For 8 crystals of space group R3 that contain silicon, the table gives the lattice parameter a, density of states near the Fermi level and formation energy as calculated with r2SCAN+rVV10. The calculations were run in the unnamed code.

<table>
<tr><th>crystal</th><th>a (Å)</th><th>DOS within 0.2 eV of the Fermi level (states/eV per atom)</th><th>formation energy (eV/atom)</th></tr>
<tr><td>Ni3RuSi4</td><td>6.34</td><td>0.304</td><td>−0.51</td></tr>
<tr><td>Co3NiSi4</td><td>6.20</td><td>0.374</td><td>−0.50</td></tr>
<tr><td>Ni3IrSi4</td><td>6.41</td><td>0.240</td><td>−0.45</td></tr>
<tr><td>CoNi3Si4</td><td>6.27</td><td>0.233</td><td>−0.44</td></tr>
<tr><td>Co3PtSi4</td><td>6.34</td><td>0.410</td><td>−0.42</td></tr>
<tr><td>Co3PdSi4</td><td>6.31</td><td>0.406</td><td>−0.40</td></tr>
<tr><td>Al3Co4Si</td><td>6.40</td><td>0.752</td><td>−0.40</td></tr>
<tr><td>Co3Si4Ge</td><td>6.08</td><td>0.605</td><td>0.10</td></tr>
</table>

The two ends of the lattice parameter a column are Ni3IrSi4, whose value of 6.41 Å is the largest, and Co3Si4Ge, whose value of 6.08 Å is the smallest. In this table, the formation energy and the lattice parameter a show no clear relation to each other. The series Co3NiSi4 6.20 Å, Co3PdSi4 6.31 Å, Co3PtSi4 6.34 Å differs only in one element, taken further down the same group each time. Along it, the lattice parameter a increases at every step.